Calculated shear modulus, volume per atom and elastic constant C44 for crystals of space group P4/mmm

We consider 16 crystals of space group P4/mmm. Their shear modulus, volume per atom and elastic constant C44 were computed in SevenNet 0.13.0 at the SevenNet-l3i5 level and are listed below.

| crystal | shear modulus (GPa) | volume per atom (Å³) | C44 (GPa) |
|---|---|---|---|
| NaYSi2O6 | 121.7 | 9.3 | 162.11 |
| NaLaTi2O6 | 86.3 | 12.0 | 76.68 |
| SrCaSn2O6 | 82.9 | 13.7 | 68.67 |
| V2MnRu | 74.0 | 12.9 | 66.11 |
| Mn2GaNiN | 63.2 | 11.1 | 32.75 |
| KLaRu2O6 | 58.6 | 12.7 | 51.76 |
| CaFe2PbO6 | 57.3 | 11.7 | 58.59 |
| BaCaFe2O6 | 55.8 | 12.2 | 57.06 |
| Al4Co2NiPt | 50.4 | 12.5 | 70.94 |
| Al8NiCuW2 | 49.7 | 17.7 | 58.91 |
| BaRu2SnO6 | 48.0 | 12.9 | 52.67 |
| MnCu3N | 44.0 | 11.4 | 33.73 |
| TaNbN2 | 31.4 | 10.9 | 1.52 |
| NaAgO | 27.3 | 16.0 | 16.95 |
| Mn6GaAuC2 | 25.7 | 12.0 | 4.61 |
| CsPbBrCl2 | 8.2 | 39.6 | 4.09 |

On the whole, the shear modulus is higher where the elastic constant C44 is higher. This is a tendency, not a law. Compare Al8NiCuW2 and Mn2GaNiN. The elastic constant C44 of Al8NiCuW2 is higher, at 58.91 GPa against 32.75 GPa. Yet its shear modulus is lower: 49.7 GPa against 63.2 GPa. Consider the 3 crystals that contain sodium. Their mean shear modulus is 78.4 GPa. The remaining crystals average 49.9 GPa. At the top of the range lies NaYSi2O6, with a shear modulus of 121.7 GPa. At the bottom lies CsPbBrCl2, with 8.2 GPa.